Listed below are 10 crystals that contain iron together with their longitudinal speed of sound and volume per atom. These values were obtained from PET-OMat-S calculations in UPET.

| crystal | longitudinal speed of sound (km/s) | volume per atom (Å³) |
|---|---|---|
| Fe2NiPtB4 (Pm) | 6.2 | 8.7 |
| LiZnFe2As2 (Pmma) | 4.9 | 14.4 |
| Fe5Co2PdPt2 (P4/mmm) | 5.0 | 13.0 |
| FeCo2Cu (P4/mmm) | 5.6 | 11.3 |
| VFeBi (half-Heusler) | 4.2 | 17.4 |
| ZrFe2WO8 (Amm2) | 4.4 | 14.0 |
| La2AlFeO6 (R-3) | 5.3 | 11.5 |
| Fe3Ni4Pd2Pt3 (Pmm2) | 3.9 | 13.1 |
| FeCoRuGe (P3m1) | 5.6 | 12.7 |
| Fe2PI (P-6m2) | 3.6 | 17.1 |

A tendency is apparent: where the volume per atom is larger, the longitudinal speed of sound is usually lower. The tendency is not followed by LiZnFe2As2 and Fe3Ni4Pd2Pt3. Here LiZnFe2As2 has the larger volume per atom, 14.4 Å³ compared with 13.1 Å³, while its longitudinal speed of sound of 4.9 km/s is higher than the value of 3.9 km/s for Fe3Ni4Pd2Pt3. The volume per atom is nearly the same for Fe5Co2PdPt2 and Fe3Ni4Pd2Pt3 (13.0 Å³ and 13.1 Å³), but their longitudinal speeds of sound differ clearly, at 5.0 km/s and 3.9 km/s.